Here are the bulk modulus and Poisson's ratio of 9 crystals that contain silicon, as obtained from PET-OMat-S calculations with UPET. The calculations do not settle whether each of these crystals can be made. Some are paper structures only.

```
crystal,bulk modulus (GPa),Poisson's ratio
Ir2SiGe (P2_1/m),190,0.325
Ru4Si3Ge (R3),187,0.307
SiC (C2/m),185,0.185
MoSiGe (Cmmm),177,0.184
CoIr2Si6 (Immm),162,0.380
Zr2TiPdSi4 (Pm),136,0.335
SiGe5SnC5 (Pm),118,0.247
Fe6SiSn2 (P-62m),111,0.383
LaPrAl2Si2 (Imm2),80,0.227
```

There is no clear trend between the Poisson's ratio and the bulk modulus here. The bulk modulus ranges from 80 GPa for LaPrAl2Si2 up to 190 GPa for Ir2SiGe. Compare CoIr2Si6 and Fe6SiSn2: almost equal in Poisson's ratio (0.380 vs. 0.383), yet the bulk modulus differs clearly (162 GPa vs. 111 GPa).